The following table gives calculated maximum zone-centre phonon frequency without LO shift and formation energy for 8 crystals of space group Pmmn. The calculations used PBEsol as implemented in Quantum ESPRESSO.

| crystal | max. phonon at Γ, no LO shift (cm⁻¹) | formation energy (eV/atom) |
|---|---|---|
| MgPbS2 | 272.1 | -0.9618 |
| MgZnO2 | 525.6 | -2.0779 |
| HfGeO4 | 765.9 | -2.4603 |
| ZnPbS2 | 278.6 | -0.4976 |
| Ta2S5 | 516.2 | -0.6822 |
| MgHgO2 | 590.1 | -1.4342 |
| ZrHfO4 | 660.0 | -3.5742 |
| MgCdO2 | 497.6 | -1.8634 |

As the maximum zone-centre phonon frequency without LO shift increases, the formation energy tends to decrease. HfGeO4 has a higher maximum zone-centre phonon frequency without LO shift than ZrHfO4 (765.9 cm⁻¹ against 660.0 cm⁻¹), yet its formation energy is higher, at -2.4603 eV/atom against -3.5742 eV/atom. Although their maximum zone-centre phonon frequency without LO shift is almost equal (525.6 cm⁻¹ for MgZnO2, 516.2 cm⁻¹ for Ta2S5), the two crystals differ markedly in formation energy, with -2.0779 eV/atom and -0.6822 eV/atom. Moving down the group in the series MgZnO2 525.6 cm⁻¹, MgCdO2 497.6 cm⁻¹, MgHgO2 590.1 cm⁻¹ alters the maximum zone-centre phonon frequency without LO shift without a consistent rise or fall. HfGeO4 shows the highest maximum zone-centre phonon frequency without LO shift in the table (765.9 cm⁻¹), while MgPbS2 shows the lowest maximum zone-centre phonon frequency without LO shift (272.1 cm⁻¹).